Computed energy above the bulk and minimum direct gap across sheets that contain sulfur

Each row below is one of 8 sheets that contain sulfur, with its energy above the bulk and minimum direct gap as calculated by SIESTA using vdW-DF-cx.

| crystal | form | energy above the bulk (J/m²) | minimum direct gap (eV) |
|---|---|---|---|
| In4TeSeS2 | single layer | 0.290 | 1.5 |
| YBi2SbS6 | 2 layers | 0.339 | 1.0 |
| Sc2Ge2S5 | 2 layers | 0.357 | 1.0 |
| HfS2 | single layer | 0.361 | 2.0 |
| HfSnS4 | single layer | 0.377 | 0.9 |
| PtSnSe3S | single layer | 0.427 | 1.2 |
| WSeS | 2 layers | 0.447 | 1.3 |
| Ge2SeS | 3 layers | 0.597 | 1.1 |

The minimum direct gap spans from 0.9 eV for HfSnS4 up to 2.0 eV for HfS2. In this table, minimum direct gap and energy above the bulk do not appear to be related in any clear way.